Below are calculated mean nearest-neighbour distance and formation energy for 15 crystals that contain lead. Method: PET-MAD-S 1.6, program: UPET. The mean atomic mass column isn't a calculated result. It follows directly from the formula.

| crystal | structure | mean atomic mass (u) | mean nearest-neighbour distance (Å) | formation energy (eV/atom) |
|---|---|---|---|---|
| Ge5PbC6 | P3m1 | 53.5 | 1.995 | 0.6255 |
| Ge2Sn3PbC2 | R3m | 91.6 | 2.325 | 0.7363 |
| Si3Ge5Pb2 | C2 | 86.2 | 2.473 | 0.1353 |
| BaPbBiSbS6 | Cm | 86.8 | 2.630 | -0.7483 |
| Cd3Sn2PbS6 | Pm | 81.2 | 2.722 | -0.6137 |
| Mg2PbSe3 | P-3m1 | 82.1 | 2.815 | -1.1730 |
| MgPb3S4 | R-3m | 96.8 | 2.867 | -0.9141 |
| La2Pd2Pb | P4/mbm | 139.6 | 2.961 | -0.9046 |
| ZnPb | WC type | 136.3 | 2.995 | 0.2216 |
| CdPbTe2 | Imma | 143.7 | 3.115 | -0.4519 |
| SnPb | I-4m2 | 163.0 | 3.149 | 0.1255 |
| Cs2GePbI6 | P4/m | 130.7 | 3.224 | -1.1940 |
| YPb2 | P6/mmm | 167.8 | 3.229 | -0.2976 |
| PbSe | CsCl type | 143.1 | 3.259 | -0.4233 |
| GaPb4 | I4/mmm | 179.7 | 3.322 | 0.0652 |

On the whole, mean atomic mass goes up with mean nearest-neighbour distance: where the mean nearest-neighbour distance is larger, the mean atomic mass tends to be higher too. Cd3Sn2PbS6 and Ge2Sn3PbC2 go against this. Cd3Sn2PbS6 has the larger mean nearest-neighbour distance of the two (2.722 Å against 2.325 Å), yet its mean atomic mass is lower: 81.2 u against 91.6 u. Mg2PbSe3 and BaPbBiSbS6 are another exception: Mg2PbSe3 has the larger mean nearest-neighbour distance (2.815 Å against 2.630 Å), yet its mean atomic mass is lower (82.1 u against 86.8 u). GaPb4 has the largest mean nearest-neighbour distance in the table at 3.322 Å, and Ge5PbC6 the smallest at 1.995 Å.